### Results for crystals of four elements: net spin moment per atom, degree of spin polarisation near the Fermi level and density of states near the Fermi level

Calculations with WC in FLEUR give the net spin moment per atom, degree of spin polarisation near the Fermi level and density of states near the Fermi level listed below for 8 crystals of four elements. The crystal structures had been relaxed with LDA before these calculations.

```
crystal,structure,net moment per atom (μB),degree of spin polarisation (%),DOS within 0.2 eV of the Fermi level (states/eV per atom)
Cs2TlNiF6,Fm-3m,0.100,100,0.2
La2TiMnO6,Fm-3m,0.101,96,0.3
TaMnAlPt,F-43m,0.156,36,0.8
TaMnAlRu,F-43m,0.210,66,0.9
La2MnRuO6,Fm-3m,0.391,25,0.3
Fe2CoNiB2,Fmm2,0.623,26,1.0
Mn6ZnAgN2,P4/mmm,0.974,23,0.8
MnCoAgSn,F-43m,1.045,38,0.8
```

Crystals with a higher degree of spin polarisation near the Fermi level tend to have a smaller net spin moment per atom. The tendency does not hold for every pair. For MnCoAgSn, the degree of spin polarisation near the Fermi level is higher than for La2MnRuO6 (38 % and 25 %), but the net spin moment per atom is larger (1.045 μB and 0.391 μB). The net spin moment per atom is largest for MnCoAgSn, at 1.045 μB, and smallest for Cs2TlNiF6, at 0.100 μB.